Here we compare 14 crystals of four elements in terms of their maximum atomic spin moment and band gap. The values were computed with HSEsol, using the unnamed plane-wave code. These calculations start from structures previously relaxed with r2SCAN. Unlike the other columns, the mean atomic mass is not calculated but read off from the formula.

| crystal | max. spin moment of an atom (μB) | mean atomic mass (u) | band gap (eV) |
|---|---|---|---|
| Ca2GaOsO6 (Fm-3m) | 1.39 | 43.6 | 1.8 |
| TiNbCr2O8 (Cmmm) | 2.16 | 31.1 | 0.0 |
| LaMnSbO (P4/nmm) | 4.27 | 82.9 | 1.2 |
| LiNiP2O7 (C2) | 0.93 | 21.8 | 1.5 |
| V2GeO4F2 (Pnma) | 1.52 | 30.7 | 2.6 |
| Sr2GaOsO6 (Fm-3m) | 1.40 | 53.1 | 1.8 |
| Ba2ZrRuO6 (P4/mmm) | 1.19 | 56.3 | 0.0 |
| LaMnPO (P4/nmm) | 3.97 | 60.2 | 1.8 |
| Ni2GeO4F2 (Pnma) | 0.88 | 32.4 | 2.1 |
| TiNbRu2O8 (Cmmm) | 0.94 | 39.2 | 0.0 |
| HfTi2VO8 (Pm) | 0.78 | 37.8 | 2.7 |
| LaMnAsO (P4/nmm) | 4.12 | 71.2 | 1.7 |
| Ba2GaOsO6 (Fm-3m) | 1.41 | 63.1 | 1.9 |
| LaMnBiO (P4/nmm) | 4.36 | 104.7 | 1.0 |

On the whole, the mean atomic mass is higher in crystals whose maximum atomic spin moment is larger, although not in every case. The tendency breaks down for TiNbCr2O8 and Ba2ZrRuO6: TiNbCr2O8 has the larger maximum atomic spin moment of the two (2.16 μB against 1.19 μB), yet its mean atomic mass (31.1 u) is lower than that of Ba2ZrRuO6 (56.3 u). A useful split is between the 4 crystals that contain lanthanum and the others. The mean maximum atomic spin moment is 4.18 μB for the former and 1.26 μB for the latter.